## Crystals of space group R3m: calculated formation energy, mean nearest-neighbour distance and density

Calculated values of the formation energy, mean nearest-neighbour distance and density are presented for 14 crystals of space group R3m. The calculations were carried out with UPET at the PET-MAD-S 1.6 level. Unlike the other columns, the mean atomic mass is determined by the formula and not by calculation.

<table>
<tr><th>crystal</th><th>formation energy (eV/atom)</th><th>mean nearest-neighbour distance (Å)</th><th>mean atomic mass (u)</th><th>density (g/cm³)</th></tr>
<tr><td>InBBi2</td><td>0.5425</td><td>2.5438</td><td>135.90</td><td>8.174</td></tr>
<tr><td>Hg5Se2S3</td><td>-0.2323</td><td>2.5997</td><td>125.71</td><td>7.574</td></tr>
<tr><td>SnPbTeSe</td><td>-0.4677</td><td>3.0895</td><td>133.12</td><td>7.055</td></tr>
<tr><td>AlIn4N5</td><td>-0.3395</td><td>2.0740</td><td>55.63</td><td>6.361</td></tr>
<tr><td>AlIn3AsN3</td><td>-0.2508</td><td>2.0853</td><td>61.05</td><td>6.038</td></tr>
<tr><td>In7Sb5As2</td><td>-0.2599</td><td>2.7454</td><td>111.60</td><td>5.612</td></tr>
<tr><td>Si4GeSnN8</td><td>-0.6372</td><td>1.8643</td><td>29.70</td><td>5.303</td></tr>
<tr><td>CdS</td><td>-0.8295</td><td>2.5436</td><td>72.23</td><td>4.729</td></tr>
<tr><td>Al3In2SbAs4</td><td>-0.4320</td><td>2.5074</td><td>73.20</td><td>4.619</td></tr>
<tr><td>AlGa2InP4</td><td>-0.5115</td><td>2.3809</td><td>50.64</td><td>3.885</td></tr>
<tr><td>Ba3Sr2Al9</td><td>-0.2759</td><td>3.0080</td><td>59.29</td><td>3.651</td></tr>
<tr><td>ScBN2</td><td>-0.8104</td><td>1.7043</td><td>20.95</td><td>3.449</td></tr>
<tr><td>LiSbS2</td><td>-0.6528</td><td>2.4292</td><td>48.21</td><td>3.209</td></tr>
<tr><td>Al7BP8</td><td>-0.5926</td><td>2.2925</td><td>27.97</td><td>2.388</td></tr>
</table>

Across the table, the density spans from 2.388 g/cm³ in Al7BP8 up to 8.174 g/cm³ in InBBi2. On the whole, the data show a positive tendency, with a higher density mostly found alongside a higher mean atomic mass. One exception is Al3In2SbAs4 relative to AlIn4N5. The mean atomic mass is 73.20 u for Al3In2SbAs4 and 55.63 u for AlIn4N5, but the density of Al3In2SbAs4, 4.619 g/cm³, is lower than the 6.361 g/cm³ of AlIn4N5. Although its atoms are heavier, Al3In2SbAs4 is the less dense of the two because they occupy more space, with a volume per atom of 26.3 Å³ against 14.5 Å³ for AlIn4N5.